Crystals of space group P-4m2: minimum optical phonon frequency and band gap

Each of the 7 crystals of space group P-4m2 in the table has its minimum optical phonon frequency and band gap listed, as calculated with rev-vdW-DF2 in VASP.

| crystal | min. optical phonon at Γ (cm⁻¹) | band gap (eV) |
|---|---|---|
| GeSn2C | 65 | 0.0 |
| CrCuTe2 | 71 | 0.0 |
| MgZnCl4 | 50 | 4.0 |
| HfGeO4 | -55 | 1.0 |
| Ca2SO | -203 | 2.3 |
| FeCoTe2 | 90 | 0.0 |
| Pb2SO | -128 | 0.2 |

Crystals with a larger band gap mostly have a lower minimum optical phonon frequency. An exception appears with MgZnCl4 (band gap 4.0 eV, minimum optical phonon frequency 50 cm⁻¹) and Pb2SO (band gap 0.2 eV, minimum optical phonon frequency -128 cm⁻¹): the crystal with the larger band gap, MgZnCl4, has the higher minimum optical phonon frequency.

In the table above, a negative phonon frequency stands for an imaginary one, which means the structure is not stable in this form.